Calculated lattice parameter a, minimum direct gap and density of crystals with the rock-salt structure

The lattice parameter a, minimum direct gap and density shown here for 10 crystals with the rock-salt structure are calculated values. VASP was used, with r2SCAN+D3(BJ) as the method.

```
crystal	a (Å)	minimum direct gap (eV)	density (g/cm³)
MgO	4.1741	5.89	3.681
CsCl	6.9528	5.56	3.327
CsBr	7.2594	4.95	3.695
KI	7.0183	4.66	3.190
AgCl	5.4985	3.62	5.726
SrS	6.0151	3.35	3.655
AgBr	5.7366	3.27	6.606
MgTe	5.9007	2.90	4.911
CdS	5.4312	2.44	5.990
LaN	5.2814	0.17	6.895
```

- Crystals with a higher density tend to have a smaller minimum direct gap.
- MgO and KI go against this. Although the density of MgO (3.681 g/cm³) is higher than that of KI (3.190 g/cm³), a larger minimum direct gap is obtained for MgO: 5.89 eV against 4.66 eV.
- For LaN, a density of 6.895 g/cm³ is calculated, which is the highest in the table. The lowest density is that of KI, 3.190 g/cm³.